# Crystals that contain aluminium, calculated volume per atom, isotopically pure lattice thermal conductivity at 300 K and minimum direct gap

Below are volume per atom, isotopically pure lattice thermal conductivity at 300 K and minimum direct gap of 9 crystals that contain aluminium. All values were calculated in the unnamed code with r2SCAN.

```
crystal,volume per atom (Å³),"lattice thermal conductivity at 300 K, single isotopes (W/(m K))",minimum direct gap (eV)
AlGa2InSb4 (P3m1),30.53,16.19,0.3
Al2In4As5P (P3m1),26.08,18.77,0.8
AlGaIn4P6 (P3m1),23.92,32.20,1.1
Ga3AlAs4 (Amm2),22.79,35.59,1.2
Al2GaInP4 (P-4m2),21.67,33.49,2.0
AlCuSeS (I2_12_12_1),19.92,5.61,1.8
AlGa2In2N5 (I-4m2),12.72,83.40,1.2
Sc2AlIn2N5 (R-3m),11.25,7.84,2.4
LiAlO2 (P4_12_12),10.39,19.15,5.5
```

Of all entries, LiAlO2 has the largest minimum direct gap and AlGa2InSb4 the smallest minimum direct gap, at 5.5 eV and 0.3 eV. A larger volume per atom tends to go with a smaller minimum direct gap, with some exceptions. Al2GaInP4 is an exception: its volume per atom is larger than that of AlGa2In2N5 (21.67 Å³ against 12.72 Å³), yet its minimum direct gap is larger (2.0 eV against 1.2 eV). For the 6 crystals that contain indium, the minimum direct gap averages 1.3 eV. The remaining crystals average 2.8 eV.